Comparing change in volume per atom, substitution energy, distance to the site's neighbours and gap between filled and empty levels across point defects in crystals that contain silicon

Below, the table shows the change in volume per atom, substitution energy, distance to the site's neighbours and gap between filled and empty levels of 10 point defects in crystals that contain silicon, as we calculate them with r2SCAN+rVV10 in the unnamed plane-wave code.

```
crystal     crystal structure                                                              defect  change in volume (%)  substitution energy (eV)  mean distance to neighbours (Å)  gap between filled and empty levels (eV)
CdAg2SiS4              Pmn2_1                                          Zn-doped, cell of 32 atoms                 -1.79                     -0.20                            2.352                                       1.6
TiSiC2                    R3m  Zr-doped, −1% biaxial strain in the (0001) plane, cell of 64 atoms                  0.48                      0.68                            2.126                                       1.5
BaSi2                    Pnma                                          Zn-doped, cell of 48 atoms                 -0.04                      1.28                            2.713                                       0.8
CdSiP2                  I-42d                                          Pt-doped, cell of 40 atoms                 -1.59                      0.45                            2.355                                       0.6
BaCuSi2P3              P2_1/m                                          Pb-doped, cell of 28 atoms                  3.75                      1.68                            2.625                                       0.6
Cd2Si2As3P                 C2                                          Ge-doped, cell of 32 atoms                  0.99                      1.52                            2.494                                       0.1
Si2Ge                    P3m1                                          As-doped, cell of 54 atoms                  0.01                      0.51                            2.440                                       0.0
SiC                      P3m1                                          Te-doped, cell of 40 atoms                  2.78                      7.57                            2.128                                       0.0
CoSi                    P2_13                                          Mn-doped, cell of 32 atoms                  1.55                      1.12                            2.556                                       0.0
Si                       Cmcm                                          Cl-doped, cell of 60 atoms                  0.28                      1.89                            2.898                                       0.0
```

Te-doped SiC has the highest substitution energy in the table (7.57 eV), and Zn-doped CdAg2SiS4 has the lowest substitution energy (-0.20 eV). Crystals with a larger change in volume per atom tend to have a higher substitution energy as well. Mn-doped CoSi does not follow this trend. Its change in volume per atom is larger than that of Cl-doped Si (1.55 % against 0.28 %), but its substitution energy is lower (1.12 eV against 1.89 eV). Likewise, Zr-doped TiSiC2 does not follow the tendency when we compare it with Zn-doped BaSi2. Its change in volume per atom is larger, 0.48 % against -0.04 %, but its substitution energy is lower, 0.68 eV against 1.28 eV.